### Point defects in crystals that contain silicon compared by outward shift of the neighbours and maximum shift of a host atom

The 11 point defects in crystals that contain silicon in the table below are compared by their outward shift of the neighbours and maximum shift of a host atom. Every entry is a calculated value, obtained with r2SCAN as implemented in VASP.

```
crystal    crystal structure                                                      defect  mean outward shift of neighbours (Å)  max. shift of a host atom (Å)
ZrSiS                 P4/nmm                                 S vacancy, cell of 23 atoms                                   0.0                          0.058
Si5GeC4                 Imm2           Ge-on-Si antisite (next to 3 C), cell of 30 atoms                                   0.1                          0.075
Zr4Co7Si6              Im-3m                                Zr vacancy, cell of 33 atoms                                  -0.1                          0.154
Si7Sn                  P-43m                         Si-on-Sn antisite, cell of 64 atoms                                  -0.2                          0.165
Si6GeC5                 P31m                   C vacancy (site 2 of 2), cell of 35 atoms                                  -0.1                          0.194
TiSi                    Cmmm                         Si-on-Ti antisite, cell of 32 atoms                                   0.0                          0.210
AlSiP3                  Pnma                                Si vacancy, cell of 39 atoms                                   0.1                          0.280
HfSiC2                  P3m1           Si-on-Hf antisite (site 2 of 3), cell of 36 atoms                                  -0.2                          0.317
Si4GeC                  Imm2  C-on-Si antisite (next to 1 Ge and 3 Si), cell of 30 atoms                                  -0.3                          0.342
Si2GeC                   R3m                  Ge vacancy (site 2 of 2), cell of 31 atoms                                  -0.5                          0.576
SiGe3                   P3m1                  Ge vacancy (site 5 of 6), cell of 31 atoms                                  -0.6                          2.304
```

As a rule, though not without exceptions, the outward shift of the neighbours falls as the maximum shift of a host atom rises. The tendency does not hold everywhere. For the Si vacancy in AlSiP3, the maximum shift of a host atom is 0.280 Å, above the 0.154 Å of the Zr vacancy in Zr4Co7Si6, but the outward shift of the neighbours of the Si vacancy in AlSiP3, 0.1 Å, is larger than that of the Zr vacancy in Zr4Co7Si6, -0.1 Å.

One more counterexample is found in the Si-on-Ti antisite in TiSi and the Si-on-Sn antisite in Si7Sn. Even though the Si-on-Ti antisite in TiSi has the larger maximum shift of a host atom of the two (0.210 Å versus 0.165 Å), the outward shift of the neighbours of the Si-on-Ti antisite in TiSi is larger, at 0.0 Å compared with -0.2 Å. The maximum shift of a host atom ranges from 0.058 Å for the S vacancy in ZrSiS to 2.304 Å for the Ge vacancy in SiGe3.